## Calculated longitudinal speed of sound, minimum optical phonon frequency, volume per atom and Poisson's ratio for crystals of three elements

This table holds longitudinal speed of sound, minimum optical phonon frequency, volume per atom and Poisson's ratio for 21 crystals of three elements. The values come from MACE-MPA-0 calculations run in MACE.

```
crystal      structure  longitudinal speed of sound (km/s)  min. optical phonon at Γ (cm⁻¹)  volume per atom (Å³)  Poisson's ratio
CsTi2P2         I4/mmm                               3.865                             67.1                25.972             0.27
Ag8SbAs3          Amm2                               3.252                             41.3                19.928             0.42
TiVC              P3m1                               7.593                            210.6                11.934             0.34
Ge7Sn2C3          P3m1                               3.672                             23.6                19.275             0.37
ZnAl4Ni           I422                               6.177                            124.5                15.002             0.33
Ge3SeS2          P-3m1                               4.809                            −72.9                21.066             0.29
NiPtW2            C2/m                               4.547                             60.4                14.670             0.38
VWC2              Pmm2                               7.701                            175.1                 9.836             0.30
Pd4SiGe           C2/m                               4.451                             17.8                15.161             0.38
HfNbO4            R-3m                               6.806                             94.0                10.768             0.35
ZnPbCl6            R-3                               3.005                             53.8                26.197             0.24
CoPd2Si6          Immm                               5.602                             72.5                15.074             0.44
Nb2Mo4N3          C2/m                               6.400                             82.1                12.722             0.38
VPtSi     half-Heusler                               5.099                            211.9                16.149             0.40
Hf2VRu          P4/mmm                               4.379                             73.8                17.590             0.31
TlAuP2             R3m                               2.968                             24.9                24.628             0.41
TiCrC2            R-3m                               9.303                            151.2                 8.907             0.25
Lu2BiP            R-3m                               3.512                             88.0                24.922             0.27
ScVSi2            Pmma                               5.517                             71.3                14.933             0.43
Ga5SbAs4           R3m                               4.269                             35.5                24.830             0.28
GeSnO4            Cmmm                               7.182                            123.2                11.129             0.27
```

The highest minimum optical phonon frequency in the table belongs to VPtSi, at 211.9 cm⁻¹. At the other end is Ge3SeS2, with −72.9 cm⁻¹. In most pairs, the crystal with the higher longitudinal speed of sound also has the higher minimum optical phonon frequency. An exception appears with Ge3SeS2 (longitudinal speed of sound 4.809 km/s, minimum optical phonon frequency −72.9 cm⁻¹) and Lu2BiP (longitudinal speed of sound 3.512 km/s, minimum optical phonon frequency 88.0 cm⁻¹): the crystal with the higher longitudinal speed of sound, Ge3SeS2, has the lower minimum optical phonon frequency. For the 5 crystals that contain vanadium, the mean minimum optical phonon frequency is 148.5 cm⁻¹. For all other crystals it is 61.7 cm⁻¹. In the table above, a negative phonon frequency stands for an imaginary one, which means the structure is not stable in this form.